The density, Young's modulus and minimum optical phonon frequency of crystals that contain palladium

For 13 crystals that contain palladium, the following table gives the density, Young's modulus and minimum optical phonon frequency. All values were calculated with PET-MAD-S 1.6, using UPET.

```
crystal	density (g/cm³)	Young's modulus (GPa)	min. optical phonon at Γ (cm⁻¹)
V3ZnCu3Pd (P4mm)	8.3	156	124.2
YPd3Ge (P4mm)	8.6	102	83.0
InAuPdSn (P3m1)	10.5	65	79.5
PdPtSi (half-Heusler)	11.9	146	171.4
AuPdSnSb (P3m1)	10.3	45	55.1
CuAuPd2Sn (P3m1)	10.9	34	65.3
GaPd3Pb2 (R-3m)	11.7	59	-33.7
ZrHfPdSi (Pm)	9.2	118	87.5
LaPd3 (Cu3Au type)	10.3	115	94.6
Pd2Te2SeS (Pm)	7.3	62	78.1
SrPd2 (cubic Laves)	8.2	79	78.8
K4PdPt (R-3m)	3.5	19	39.1
TaPd8 (I4/mmm)	12.6	164	107.4
```

Of all the crystals listed, TaPd8 has the highest Young's modulus (164 GPa) and K4PdPt the lowest (19 GPa). There is a tendency for minimum optical phonon frequency and Young's modulus to go together: a higher minimum optical phonon frequency generally comes with a higher Young's modulus. The tendency has exceptions. One is PdPtSi, which has a higher minimum optical phonon frequency than TaPd8 (171.4 cm⁻¹ against 107.4 cm⁻¹) but a Young's modulus of 146 GPa, lower than the 164 GPa of TaPd8.

By convention, imaginary phonon frequencies are printed here as negative numbers. Any such value tells us that the structure is not stable in this form.